Films that contain zinc: band gap and mean nearest-neighbour distance

We look at 13 films that contain zinc. The table gives their band gap and mean nearest-neighbour distance. The values were calculated in Quantum ESPRESSO with PBEsol.

| crystal | crystal structure | film | band gap (eV) | mean nearest-neighbour distance (Å) |
|---|---|---|---|---|
| ZnSiN2(010) | Pna2_1 | 15.6 Å | 2.63 | 1.7919 |
| MgZn3O4(010) | Cm | 6.5 Å | 1.82 | 1.9035 |
| Mg3Zn2CuO6(10-10) | – | 10 Å, Cu at the surface | 0.00 | 1.9962 |
| ZnCl2(010) | Pna2_1 | 11.7 Å | 3.59 | 2.2209 |
| Zn3Cd2S5(11-20) | R3m | 3.9 Å | 2.58 | 2.2823 |
| ZnCdSe2(11-20) | P3m1 | 8.3 Å | 1.75 | 2.4513 |
| Zn5Te4Se(100) | I-4 | 14.2 Å | 1.22 | 2.5055 |
| ZnPt(001) | P2_13 | 7.3 Å | 0.00 | 2.5347 |
| ZnRu2Ge(110) | P4/mmm | 4.2 Å | 0.00 | 2.5749 |
| ZnPt3(111) | Cu3Au type | 11.2 Å | 0.00 | 2.7043 |
| CaHfZnIr(110) | F-43m | 7.0 Å | 0.00 | 2.7287 |
| Zr2ZnPd(110) | P4/mmm | 4.8 Å | 0.00 | 2.8057 |
| NaZnSb(100) | P4/nmm | 11.0 Å | 0.00 | 2.8201 |

The band gap and the mean nearest-neighbour distance mostly move in opposite ways. A crystal with a larger band gap usually has a smaller mean nearest-neighbour distance. The trend fails for Zn5Te4Se(100) and Mg3Zn2CuO6(10-10). Their band gap values are 1.22 eV and 0.00 eV. Their mean nearest-neighbour distance values are 2.5055 Å and 1.9962 Å. The mean nearest-neighbour distance of Zn5Te4Se(100) is larger, although its band gap is larger. Likewise, ZnCl2(010) does not follow the trend when set beside MgZn3O4(010). It has a larger band gap (3.59 eV against 1.82 eV). Yet its mean nearest-neighbour distance is larger (2.2209 Å against 1.9035 Å). A similar band gap does not mean a similar mean nearest-neighbour distance. ZnSiN2(010) and Zn3Cd2S5(11-20) show this. Their band gap values are 2.63 eV and 2.58 eV. Their mean nearest-neighbour distance values are 1.7919 Å and 2.2823 Å.